Below are elastic constant C33 and formation energy of 6 crystals of space group P6_3mc that contain tellurium. We calculated them with UPET at the PET-MAD-S 1.6 level.

```json
[
  {"crystal": "K6ZnTe4", "C33 (GPa)": 16.07, "formation energy (eV/atom)": -1.1884},
  {"crystal": "K6HgTe4", "C33 (GPa)": 14.53, "formation energy (eV/atom)": -1.1282},
  {"crystal": "HgZnTe2", "C33 (GPa)": 82.75, "formation energy (eV/atom)": -0.3814},
  {"crystal": "K6MgTe4", "C33 (GPa)": 16.41, "formation energy (eV/atom)": -1.2914},
  {"crystal": "LaTeF", "C33 (GPa)": 100.97, "formation energy (eV/atom)": -2.9167},
  {"crystal": "CaGa2GeTe", "C33 (GPa)": 79.21, "formation energy (eV/atom)": -0.5443}
]
```

The elastic constant C33 does not follow the formation energy in any obvious way. The highest elastic constant C33 in the table belongs to LaTeF, at 100.97 GPa. The lowest belongs to K6HgTe4, at 14.53 GPa.